## Calculated density of states near the Fermi level and maximum atomic spin moment, point defects in crystals that contain nitrogen

The following table holds density of states near the Fermi level and maximum atomic spin moment of 6 point defects in crystals that contain nitrogen, as computed with r2SCAN in VASP.

| crystal | crystal structure | defect | DOS within 0.4 eV of the Fermi level (states/eV per atom) | max. spin moment of an atom (μB) |
|---|---|---|---|---|
| Mn3N2 | I4/mmm | O-doped, cell of 40 atoms | 0.314 | 3.857 |
| TiWCN | P3m1 | 25% Ta | 0.263 | 0.693 |
| Ti2VN3 | I4/mmm | Fe-doped, cell of 30 atoms | 0.397 | 3.315 |
| MoN | P6_3mc | Fe-doped, cell of 32 atoms | 0.384 | 3.099 |
| Fe3N | P6_322 | 25% C | 0.621 | 2.507 |
| Ti3CrN4 | P4/mmm | S-doped, cell of 32 atoms | 0.418 | 2.828 |

In this table the maximum atomic spin moment and the density of states near the Fermi level show no clear relation.